### Calculated lattice parameter a and net spin moment per atom: crystals of space group I4/mmm that contain sulfur

Calculated lattice parameter a and net spin moment per atom of 6 crystals of space group I4/mmm that contain sulfur are given below. Method: PBE+U. Program: VASP.

| crystal | a (Å) | net moment per atom (μB) |
|---|---|---|
| Gd2Ir2S2O5 | 4.028 | 1.387 |
| Ba4EuHf4S13 | 4.986 | 0.318 |
| Ba2CrSO6 | 5.492 | 0.400 |
| BaEu2Zr2S7 | 5.003 | 1.167 |
| Gd2Ti2S2O5 | 3.824 | 0.000 |
| Eu6Zr2Hf3S16 | 4.973 | 1.556 |

- The largest lattice parameter a belongs to Ba2CrSO6, at 5.492 Å. The smallest belongs to Gd2Ti2S2O5, at 3.824 Å.
- Net spin moment per atom and lattice parameter a show no clear relation in this table.
- The 3 crystals that contain barium have a mean lattice parameter a of 5.160 Å, the others one of 4.275 Å.